Results for point defects in crystals that contain antimony: distance to the site's neighbours and change in volume per atom

For 17 point defects in crystals that contain antimony, the table gives the distance to the site's neighbours and change in volume per atom as we calculate them with PBE, using VASP.

```
crystal      crystal structure                      defect  mean distance to neighbours (Å)  change in volume (%)
Ga2In2SbAs3               Amm2                      25% Pb                            2.823                 2.797
GaSb                  wurtzite  Pb-doped, cell of 36 atoms                            2.944                 2.172
La2Sb2TeS               P4/nmm  Br-doped, cell of 24 atoms                            3.122                 1.357
Al2GaIn3Sb6              P-4m2  Sn-doped, cell of 24 atoms                            2.907                 1.203
In4Sb3As                 P-43m  Se-doped, cell of 32 atoms                            2.860                 1.059
Si3Sb4                   I-43d                    16.7% Ga                            2.725                 1.030
Al6SbAs4P                   Cm  Ge-doped, cell of 24 atoms                            2.584                 0.637
AlGa5Sb6                  P3m1  Si-doped, cell of 36 atoms                            2.664                 0.324
AlGa4InSb6                P3m1  Si-doped, cell of 36 atoms                            2.684                 0.230
Al2Ga3Sb5                I-4m2                       4% Bi                            2.755                 0.229
InAlSb2                    R3m  Sn-doped, cell of 28 atoms                            2.727                -0.075
In3SbAs2                    Cm                    8.33% Cd                            2.723                -0.481
Hf2CuSb3                 P-4m2  Co-doped, cell of 24 atoms                            2.798                -0.566
AlIn2Sb3                 I-4m2  Co-doped, cell of 30 atoms                            2.547                -1.997
Sb                        R-3m                    12.5% Ge                            2.799                -3.148
Ga6SbAs2P3                P3m1   C-doped, cell of 36 atoms                            2.050                -4.052
Al3SbAs2                  P3m1                    16.7% Be                            2.382                -4.406
```

C-doped Ga6SbAs2P3 gives the smallest distance to the site's neighbours we find in this table, 2.050 Å, while Br-doped La2Sb2TeS gives the largest distance to the site's neighbours, 3.122 Å. The change in volume per atom tends to rise with the distance to the site's neighbours: where the distance to the site's neighbours is larger, the change in volume per atom is mostly larger too. Sb with 12.5% Ge and Ge-doped Al6SbAs4P go against this tendency. The distance to the site's neighbours of Sb with 12.5% Ge is larger (2.799 Å against 2.584 Å), yet its change in volume per atom is smaller (-3.148 % against 0.637 %). Likewise, Co-doped Hf2CuSb3 shows the larger distance to the site's neighbours (2.798 Å, compared with 2.664 Å for Si-doped AlGa5Sb6), while its change in volume per atom is smaller: -0.566 % against 0.324 % for Si-doped AlGa5Sb6.